### Crystals of space group P312 that contain nitrogen: shear modulus, formation energy, lattice parameter a and bulk modulus

Each row of the table is one of 6 crystals of space group P312 that contain nitrogen. The columns hold shear modulus, formation energy, lattice parameter a and bulk modulus. These were obtained from calculations with PET-MAD-S 1.6 in UPET 0.3.1.

```
crystal  shear modulus (GPa)  formation energy (eV/atom)  a (Å)  bulk modulus (GPa)
Nb6C2N                    69                     -0.7521   5.41                 213
Ta6C2N                   131                     -0.8193   5.38                 259
Nb6CN2                    82                     -0.9148   5.36                 217
Ta4CN                    126                     -0.8747   5.36                 254
Ta6CN2                   123                     -0.9516   5.34                 245
V6CN2                    127                     -0.9549   4.92                 252
```

Sorting by formation energy gives a rough picture of the lattice parameter a. Crystals with a higher formation energy mostly also have a larger lattice parameter a.